This table gives the Poisson's ratio and formation energy of 16 crystals that contain tellurium. All values were calculated with PET-OMat-S+D3(BJ) using UPET.

| crystal | structure | Poisson's ratio | formation energy (eV/atom) |
|---|---|---|---|
| Cu2HgSiTe4 | Ama2 | 0.3425 | -0.012 |
| ZnHg4Te5 | Imm2 | 0.3430 | -0.140 |
| GaAuTe2 | I-42d | 0.3369 | -0.155 |
| WMoTe4 | C2/m | 0.2203 | -0.182 |
| Sb4Te3Se3 | P2/m | 0.2573 | -0.192 |
| MnCdTe2 | Cm | 0.3906 | -0.206 |
| Ga2Te5 | I4/m | 0.1813 | -0.219 |
| Cd2Hg2Te3Se | Cm | 0.3695 | -0.239 |
| InSbTeSe2 | R3m | 0.3444 | -0.295 |
| TiGeTe6 | C2/m | 0.2648 | -0.302 |
| MgMnTe2 | Pmn2_1 | 0.3858 | -0.432 |
| Cd4Te2SeS | P-42m | 0.3750 | -0.463 |
| Zn2TeSe | Pm | 0.3052 | -0.507 |
| W3MoTe2SeS5 | Pm | 0.2573 | -0.687 |
| W2TeS3 | Imm2 | 0.2294 | -0.715 |
| Hf2TeSeS2 | Pm | 0.2025 | -1.381 |

Cu2HgSiTe4 has the highest formation energy in the table, at -0.012 eV/atom, while the lowest formation energy, -1.381 eV/atom, belongs to Hf2TeSeS2. Within this set, the formation energy and the Poisson's ratio vary without any evident connection. Separating the 4 crystals that contain sulfur from the rest gives mean formation energies of -0.811 eV/atom and -0.240 eV/atom, respectively.